Using VASP 6.6.1 with PBEsol, we calculated the density and volume per atom for 9 crystals of two elements. The table shows what came out. We list the mean atomic mass for reference. It is worked out from the formula, not from the calculations.

| crystal | structure | density (g/cm³) | mean atomic mass (u) | volume per atom (Å³) |
|---|---|---|---|---|
| LiH | P6_3mc | 0.752 | 3.97 | 8.8 |
| MnNi3 | Cu3Au type | 8.905 | 57.75 | 10.8 |
| MnSi | P2_13 | 6.166 | 41.51 | 11.2 |
| Si3O | P6_322 | 3.069 | 25.06 | 13.6 |
| ZrCu | CsCl type | 7.640 | 77.39 | 16.8 |
| Si7Ge | R3m | 2.738 | 33.65 | 20.4 |
| SnP | I4mm | 5.680 | 74.84 | 21.9 |
| InP | Imm2 | 4.746 | 72.90 | 25.5 |
| SrMg3 | P-6m2 | 2.317 | 40.13 | 28.8 |

Crystals with a higher mean atomic mass mostly have a higher density as well. The tendency does not hold everywhere. Compare SnP and MnNi3: the mean atomic mass is 74.84 u for SnP and 57.75 u for MnNi3, while the density is 5.680 g/cm³ for SnP and 8.905 g/cm³ for MnNi3, so the density of SnP is lower.

The comparison between SnP and MnNi3 is settled by volume. With 21.9 Å³ per atom against 10.8 Å³, the atoms of SnP are spread out enough that, despite their greater mass, its density ends up lower, since density is the mean atomic mass divided by the volume per atom. The highest density belongs to MnNi3 (8.905 g/cm³). The lowest density belongs to LiH (0.752 g/cm³).